Calculated Young's modulus, Poisson's ratio, mean nearest-neighbour distance and elastic constant C12 for crystals of space group P3m1

Below are the Young's modulus, Poisson's ratio, mean nearest-neighbour distance and elastic constant C12 of 7 crystals of space group P3m1. Each value comes from a PET-OMAD-S calculation carried out in UPET.

| crystal | Young's modulus (GPa) | Poisson's ratio | mean nearest-neighbour distance (Å) | C12 (GPa) |
|---|---|---|---|---|
| Cu2TeS | 29.97 | 0.4330 | 2.319 | 67.16 |
| CdSnTeSe | 18.71 | 0.4046 | 2.766 | 49.94 |
| TaWGe | 159.07 | 0.3388 | 2.660 | 101.63 |
| Al2GaIn3N6 | 176.84 | 0.3107 | 1.996 | 103.82 |
| TaNbC | 234.16 | 0.3099 | 2.178 | 109.52 |
| Al2InSbAs2 | 65.98 | 0.2978 | 2.542 | 37.76 |
| Al2BSb2As | 88.02 | 0.2769 | 2.364 | 40.06 |

Crystals with a higher elastic constant C12 tend to have a higher Young's modulus as well. Not every pair fits, however. Compared with Al2BSb2As, Cu2TeS has the higher elastic constant C12, 67.16 GPa against 40.06 GPa, and still its Young's modulus of 29.97 GPa is lower than the 88.02 GPa of Al2BSb2As. Among these crystals, CdSnTeSe has the lowest Young's modulus, 18.71 GPa, and TaNbC the highest, 234.16 GPa.